## Densities of states near the Fermi level calculated for crystals that contain nitrogen

For 11 crystals that contain nitrogen, the densities of states near the Fermi level were calculated with PBE using Quantum ESPRESSO, and the results are collected in the table. Before these calculations, the structures were relaxed with PBEsol. Unlike the other columns, the mean atomic mass did not come from the calculations. It followed directly from the formula.

| crystal | structure | DOS within 0.2 eV of the Fermi level (states/eV per atom) | mean atomic mass (u) |
|---|---|---|---|
| LuSc2N3 | P-3m1 | 0.017 | 51.2 |
| Ta2W2MoN5 | C2 | 0.412 | 89.6 |
| ZrHfCrN3 | I4mm | 0.342 | 60.6 |
| ZrHf2TiN4 | P2/m | 0.377 | 69.0 |
| Ta2CrN3 | P-62m | 0.283 | 76.0 |
| Zr3CN | R3m | 0.694 | 59.9 |
| Zr4C3N | R-3m | 0.167 | 51.9 |
| Ti2NbCN2 | P3m1 | 0.379 | 38.1 |
| WN | P6_3/mmc | 0.304 | 98.9 |
| Zr2CN | R-3m | 0.254 | 52.1 |
| Ti2NbCN2 | Immm | 0.365 | 38.1 |

The mean atomic mass did not follow the density of states near the Fermi level in any clear way across these crystals. The density of states near the Fermi level ranged from 0.017 states/eV per atom for LuSc2N3 to 0.694 states/eV per atom for Zr3CN, so these two crystals had the lowest and the highest density of states near the Fermi level in the set. With a density of states near the Fermi level of 0.377 states/eV per atom for ZrHf2TiN4 and 0.379 states/eV per atom for Ti2NbCN2 (P3m1), the two crystals were close in density of states near the Fermi level, yet their mean atomic mass came out clearly apart, at 69.0 u and 38.1 u.

The results did not tell us which of these crystals can actually be made, and some of them have so far existed only on paper.